Calculations with PBEsol in SIESTA supplied the electron affinity, band gap and ionisation energy of the 9 films that contain selenium shown in the table. The geometries used here come from an earlier relaxation with PBE.

```
crystal,crystal structure,film,electron affinity (eV),band gap (eV),ionisation energy (eV)
Ge4Se5S3(100),C2,15.3 Å,4.318,1.4,5.673
GeSn2Te2Se(11-20),P3m1,8.7 Å,3.980,0.8,4.748
Ag2Se(001),P2_12_12_1,3.8 Å,3.970,0.7,4.673
Zn4CdSe5(100),I-4m2,6.2 Å,3.871,1.8,5.703
ZnCdSeS(11-20),P3m1,6.1 Å,3.826,2.2,6.017
La4Se3N2(100),Pnnm,7.2 Å,3.637,1.4,4.992
Mg4TeSe3(11-20),R3m,10.8 Å,3.370,2.2,5.593
Zn4CdSeS4(11-20),R3m,3.9 Å,3.312,2.9,6.259
Mg2SeS(11-20),P3m1,6.2 Å,2.939,2.9,5.838
```

The electron affinity ranges from 2.939 eV for Mg2SeS(11-20) to 4.318 eV for Ge4Se5S3(100). A larger band gap tends to go with a smaller electron affinity, although not in every case. Ge4Se5S3(100) has a larger band gap than Ag2Se(001) (1.4 eV against 0.7 eV), yet its electron affinity is larger, at 4.318 eV against 3.970 eV.